The table lists the band gap and volume per atom of 9 crystals that contain cadmium, as calculated with r2SCAN in the unnamed plane-wave code. No calculation is needed for the mean atomic mass, which is given by the formula. Calculations like these leave open whether all listed crystals can be made, since some of them exist only on paper.

```
crystal      structure  band gap (eV)  mean atomic mass (u)  volume per atom (Å³)
Ti2CdSi         I4/mmm          0.000                 59.06                  16.3
CaZn5CdNi5        P3m1          0.000                 64.40                  14.5
CdSiPb        P6_3/mmc          0.000                115.90                  23.6
Ga2CdBi2          Cmmm          0.000                133.96                  26.8
CdHgSeS           P3m1          0.251                106.01                  27.4
Zn2CdSe3    I2_12_12_1          0.833                 80.01                  22.2
Cd3Te2Se            Cm          0.845                111.90                  33.1
Cd5Se2S3           R3m          1.157                 81.62                  26.7
CdHgC2N4         P-3m1          1.354                 49.13                  13.6
```

Of all crystals in the table, CdHgC2N4 has the smallest volume per atom (13.6 Å³) and Cd3Te2Se the largest (33.1 Å³). A tendency can be seen for the mean atomic mass to be higher in crystals whose volume per atom is larger.

CdHgSeS and CdSiPb go against this. Although the volume per atom of CdHgSeS (27.4 Å³) is larger than that of CdSiPb (23.6 Å³), a lower mean atomic mass is obtained for CdHgSeS: 106.01 u against 115.90 u. A further exception is seen for Cd3Te2Se and Ga2CdBi2, where Cd3Te2Se has the larger volume per atom (33.1 Å³ vs. 26.8 Å³) while its mean atomic mass, 111.90 u, is lower than that of Ga2CdBi2, 133.96 u. Among the listed crystals, 4 contain selenium. Their mean volume per atom is 27.4 Å³, against 19.0 Å³ for the others.